### Net spin moments per atom of crystals of three elements

We calculated the net spin moments per atom for 9 crystals of three elements, using optB88-vdW in SIESTA, and collected the results in the table that follows. Before any of this, the structures had been relaxed with a different method, PBE. We didn't calculate the mean atomic mass. You can read it off the chemical formula.

| crystal | structure | mean atomic mass (u) | net moment per atom (μB) |
|---|---|---|---|
| BaMnF4 | Cmc2_1 | 45 | 0.833 |
| Co3Ni4Ag | P2/m | 65 | 0.934 |
| Mn3NiTe4 | C2/m | 92 | 0.424 |
| Mn3CrTe4 | C2/m | 91 | 0.112 |
| MnFeCo2 | Cmm2 | 57 | 1.866 |
| Co3Sn2S2 | R-3m | 68 | 0.143 |
| Fe2PdPt | I4/mmm | 103 | 1.664 |
| YTiO3 | R3c | 37 | 0.199 |
| Ni2CuIr | Cmcm | 93 | 0.132 |

Of all the crystals here, the net spin moment per atom is largest for MnFeCo2 (1.866 μB) and smallest for Mn3CrTe4 (0.112 μB). In this table the mean atomic mass and the net spin moment per atom don't show any clear relation to each other.